Below you will find 18 point defects in crystals that contain ruthenium, each with its outward shift of the neighbours and defect formation energy as calculated in MACE with MACE-MPA-0.

```
crystal	crystal structure	defect	mean outward shift of neighbours (Å)	defect formation energy (eV)
Ru3Sb	Cu3Au type	Ru vacancy, cell of 31 atoms	-0.026	0.7
RuWN	P4/nmm	Ru vacancy, cell of 23 atoms	-0.079	1.3
Al2NiRu	P4/mmm	Al-on-Ru antisite, cell of 32 atoms	0.037	1.6
PtRu2	R32	Pt vacancy, cell of 23 atoms	-0.054	2.1
Al6CoRh2Ru3	Cmmm	Ru vacancy (site 2 of 2), cell of 35 atoms	-0.037	1.7
RuBi6O12	R-3	O vacancy (next to 2 Bi), cell of 37 atoms	0.162	1.4
ScRuP	P-62m	P vacancy (next to 3 Ru and 6 Sc), cell of 26 atoms	-0.021	3.9
TiNbRu2	Heusler	Ti-on-Nb antisite, cell of 32 atoms	-0.029	-1.3
Ga2RhRu	Heusler	Ga-on-Ru antisite, cell of 32 atoms	0.096	1.1
RhRu11	Amm2	Ru vacancy (site 8 of 8), cell of 35 atoms	-0.007	2.9
Ti2NiRuSi2	R-3m	Ru-on-Si antisite, cell of 24 atoms	-0.014	0.5
TiNbAl2Ru4	R-3m	Ru-on-Nb antisite, cell of 32 atoms	-0.030	2.0
Al4CuRu	P4/mmm	Al vacancy, cell of 23 atoms	-0.069	1.7
TaNbRu6	P4/mmm	Nb-on-Ta antisite, cell of 32 atoms	0.002	0.3
Ru6WMo	P-6m2	Ru vacancy (site 1 of 2), cell of 23 atoms	-0.029	2.8
RuSi	CsCl type	Si-on-Ru antisite, cell of 32 atoms	0.070	2.6
AlAgRhRu	F-43m	Al-on-Ru antisite, cell of 32 atoms	0.028	-1.5
IrRuO4	P-42_1m	Ru-on-Ir antisite, cell of 24 atoms	-0.005	-0.7
```

The outward shift of the neighbours ranges from -0.079 Å for the Ru vacancy in RuWN up to 0.162 Å for the O vacancy in RuBi6O12. In this table the defect formation energy and the outward shift of the neighbours show no clear relation to each other.